Calculations with LDA, carried out in SIESTA, provided the distance to the site's neighbours and change in volume per atom of the 13 point defects in crystals that contain copper given in the table.

| crystal | crystal structure | defect | mean distance to neighbours (Å) | change in volume (%) |
|---|---|---|---|---|
| Li2CuO2 | Immm | Au-doped, cell of 25 atoms | 2.0194 | 3.06 |
| Cu3SbS4 | I-42m | 16.7% Zn | 2.3293 | 2.63 |
| Cu4I3Cl | P-42m | 8.33% S, −1% biaxial strain in the (001) plane | 2.1684 | −2.24 |
| CoCu5 | P-3m1 | 5% Pd | 2.5057 | 1.68 |
| NbCu3S4 | P-43m | 6.25% P | 2.3140 | 0.23 |
| Ga2InCuO4 | P-6m2 | 25% As | 2.7482 | 19.82 |
| CuInS2 | I-42d | Ag-doped, cell of 32 atoms | 2.4589 | 1.68 |
| NiCu9Pt2 | P4/mmm | 11.1% Au | 2.5819 | 4.46 |
| CrCuS2 | R3m | 14.3% Co, +3% biaxial strain in the (0001) plane | 2.3504 | −0.86 |
| CuI | P3m1 | 5.56% Te | 2.5601 | −0.40 |
| Cu3Se2 | P-42_1m | 25% Cl | 2.4985 | −0.25 |
| CuBiSCl2 | Cmcm | 16.7% Zn | 2.3316 | 1.55 |
| InCuSe2 | P3m1 | 11.1% Cd, +1% biaxial strain in the (0001) plane | 2.6451 | 0.02 |

When the crystals are compared by distance to the site's neighbours, no consistent trend in the change in volume per atom is observed. When the crystals are divided according to whether they contain indium, the mean change in volume per atom is 7.17 % for the 3 that do and 0.99 % for those that do not. With 19.82 %, Ga2InCuO4 with 25% As has the largest change in volume per atom of all crystals in the table, whereas the change in volume per atom of Cu4I3Cl with 8.33% S is smallest, at −2.24 %.